Here we give the densities of 13 crystals that contain gallium. The values come from PBEsol calculations in VASP 6.6.1. The mean atomic mass is not a calculated result. It follows from the formula.

| crystal | density (g/cm³) | mean atomic mass (u) |
|---|---|---|
| Ga3P2N (Cmc2_1) | 4.74 | 47.5 |
| ScGa2InN4 (P4mm) | 6.83 | 44.4 |
| GaPt2Re (Heusler) | 17.85 | 161.5 |
| MgSc2Ga2CdO8 (Pm) | 4.97 | 35.3 |
| Nb5Ga2W (P-4m2) | 9.94 | 98.5 |
| ScAl2Ga3N6 (P31m) | 4.73 | 32.7 |
| Al2GaIn3Sb3As3 (P31m) | 5.14 | 88.2 |
| AlGaCu2S4 (I-42m) | 4.02 | 44.0 |
| GaBiO3 (P6_3/mmc) | 8.07 | 65.3 |
| KGaS2 (I-42d) | 2.90 | 43.2 |
| ScAl6GaN8 (F-43m) | 3.65 | 24.3 |
| Ga3InSb4 (Pmm2) | 5.60 | 101.4 |
| GaIn3S4 (I422) | 4.89 | 67.8 |

As a rule, the density is higher where the mean atomic mass is higher. The rule does not always hold. Among the departures from this tendency is GaIn3S4. Its mean atomic mass of 67.8 u exceeds the 44.4 u of ScGa2InN4, whereas its density (4.89 g/cm³) is lower than the 6.83 g/cm³ found for ScGa2InN4. Why is GaIn3S4 less dense than ScGa2InN4 when its atoms are heavier? Each atom takes up more room, 23.0 Å³ against 10.8 Å³. Density is mean atomic mass over volume per atom. The larger volume wins. The density is highest for GaPt2Re (17.85 g/cm³) and lowest for KGaS2 (2.90 g/cm³).